### Effective hole mass and minimum direct gap of crystals of space group Imm2

Below you will find 9 crystals of space group Imm2 with their effective hole mass and minimum direct gap, all of them computed with PBE in VASP 6.6.1. The crystal structures were relaxed beforehand with a different method, PBEsol.

| crystal | hole mass (mₑ) | minimum direct gap (eV) |
|---|---|---|
| Si2GeSnO8 | 1.35 | 2.59 |
| CsRbO2 | 1.83 | 1.94 |
| Al5As2P3 | 0.31 | 1.47 |
| Si3Ge7 | 0.10 | 0.85 |
| Si7Sn3 | 0.16 | 0.42 |
| Al2Ga3Sb3P2 | 0.15 | 0.39 |
| AlIn2SbP2 | 0.12 | 0.36 |
| ZnCdHgTe3 | 0.08 | 0.32 |
| Si4GeSn | 0.16 | 0.31 |

There is a general tendency for the minimum direct gap and the effective hole mass to rise together, though not in every case. This does not hold for Si3Ge7 and Si4GeSn. Although Si3Ge7 has a larger minimum direct gap, 0.85 eV against 0.31 eV, its effective hole mass of 0.10 mₑ is smaller than the 0.16 mₑ of Si4GeSn.